Below you'll find the lattice parameter c, band gap and reflectance at 589 nm of 6 crystals of space group I4_1md. Everything was calculated in VASP 6.6.1 at the PBEsol level. Measured band gaps are usually larger than those calculated with PBEsol.

```
crystal,c (Å),band gap (eV),reflectance at 589 nm (%)
Ga2TeS2,10.09,1.99,29.02
TaP,11.28,0.00,49.48
Al2Te3,11.77,1.56,28.61
In2Te3,12.56,1.18,32.03
Sb2Te3,12.85,0.00,59.53
Bi2Te3,13.09,0.00,52.63
```

- Crystals with a higher reflectance at 589 nm mostly have a smaller band gap.
- One exception is Ga2TeS2 against Al2Te3: Ga2TeS2 has the higher reflectance at 589 nm (29.02 % versus 28.61 %), but its band gap is larger, 1.99 eV versus 1.56 eV.
- The highest reflectance at 589 nm in the table belongs to Sb2Te3, at 59.53 %, and the lowest to Al2Te3, at 28.61 %.